**Computed maximum atomic spin moment and maximum gap near the Fermi level of point defects in crystals that contain oxygen**

Here are maximum atomic spin moment and maximum gap near the Fermi level for 7 point defects in crystals that contain oxygen. The calculations used PBE and were carried out in VASP. Before these calculations, all structures had been relaxed with r2SCAN.

| crystal | crystal structure | defect | max. spin moment of an atom (μB) | max. gap near the Fermi level (eV) |
|---|---|---|---|---|
| Ba2LaTaO6 | Pmm2 | Ta interstitial, cell of 31 atoms | 0.4 | 1.1 |
| ScInSi2O7 | C2 | Sn-doped, cell of 44 atoms | 0.4 | 2.2 |
| GaBO3 | R-3c | Ge-doped, cell of 40 atoms | 0.3 | 2.9 |
| Li3AsO4 | Pmn2_1 | Cl-doped, cell of 32 atoms | 0.2 | 2.6 |
| LaY3O6 | P3m1 | Ca-doped, cell of 40 atoms | 0.2 | 4.1 |
| KNa2AsO4 | I-42m | Sn-doped, cell of 32 atoms | 0.2 | 3.3 |
| YNbO4 | P2/c | Ca-doped, cell of 24 atoms | 0.1 | 3.5 |

- A larger maximum atomic spin moment tends to go with a smaller maximum gap near the Fermi level.
- Ge-doped GaBO3 and Cl-doped Li3AsO4 are one exception to this. The maximum atomic spin moment of Ge-doped GaBO3 is larger (0.3 μB against 0.2 μB). Its maximum gap near the Fermi level is larger (2.9 eV against 2.6 eV).
- The maximum gap near the Fermi level ranges from 1.1 eV for the Ta interstitial in Ba2LaTaO6 to 4.1 eV for Ca-doped LaY3O6.